The outward shift of the neighbours and density of states near the Fermi level in this table come from PBEsol calculations in the unnamed code and cover 7 point defects in crystals that contain antimony.

| crystal | crystal structure | defect | mean outward shift of neighbours (Å) | DOS within 0.4 eV of the Fermi level (states/eV per atom) |
|---|---|---|---|---|
| Ga2SbAs | R3m | As vacancy, cell of 27 atoms | -0.629 | 0.231 |
| GaBSb2 | P3m1 | B vacancy (site 1 of 2), cell of 31 atoms | -0.231 | 0.173 |
| GeSb2Se4 | R-3m | Se vacancy (next to 3 Ge and 3 Se), +1.5% biaxial strain in the (0001) plane, cell of 27 atoms | -0.068 | 0.353 |
| Cu2Ag10Sn3Sb | Pm | Ag vacancy (site 7 of 10), cell of 31 atoms | -0.051 | 0.287 |
| In2Ni6BiSb | Pmm2 | In vacancy (site 2 of 2), cell of 29 atoms | 0.079 | 0.698 |
| FeSb2 | I4/mcm | Sb-on-Fe antisite, cell of 24 atoms | 0.180 | 0.786 |
| ZnSnSbAs | R3m | As vacancy, cell of 27 atoms | 0.308 | 0.142 |

Between outward shift of the neighbours and density of states near the Fermi level there is no clear pattern in this table. The largest outward shift of the neighbours in the table belongs to the As vacancy in ZnSnSbAs (0.308 Å), the smallest to the As vacancy in Ga2SbAs (-0.629 Å).